**Calculated values of net spin moments per atom, crystals of space group P6/mmm**

The table lists the net spin moments per atom of 6 crystals of space group P6/mmm, calculated with LDA in CP2K. Geometries come from a prior relaxation with PBEsol. The column for mean atomic mass is derived from the formula of each crystal and involves no calculation.

<table>
<tr><th>crystal</th><th>mean atomic mass (u)</th><th>net moment per atom (μB)</th></tr>
<tr><td>FeSn</td><td>87.3</td><td>0.9</td></tr>
<tr><td>LaCo5</td><td>72.3</td><td>1.2</td></tr>
<tr><td>ZnCo</td><td>62.2</td><td>0.6</td></tr>
<tr><td>ScNi5</td><td>56.4</td><td>0.2</td></tr>
<tr><td>CaMg9Fe2</td><td>30.9</td><td>0.4</td></tr>
<tr><td>MnB2</td><td>25.5</td><td>0.0</td></tr>
</table>

The mean atomic mass mostly increases along with the net spin moment per atom, with some exceptions. LaCo5 is an exception to this: its net spin moment per atom is larger than that of FeSn (1.2 μB against 0.9 μB), yet its mean atomic mass is lower (72.3 u against 87.3 u). Of the crystals in the table, LaCo5 has the largest net spin moment per atom, at 1.2 μB, and MnB2 has the smallest net spin moment per atom, at 0.0 μB.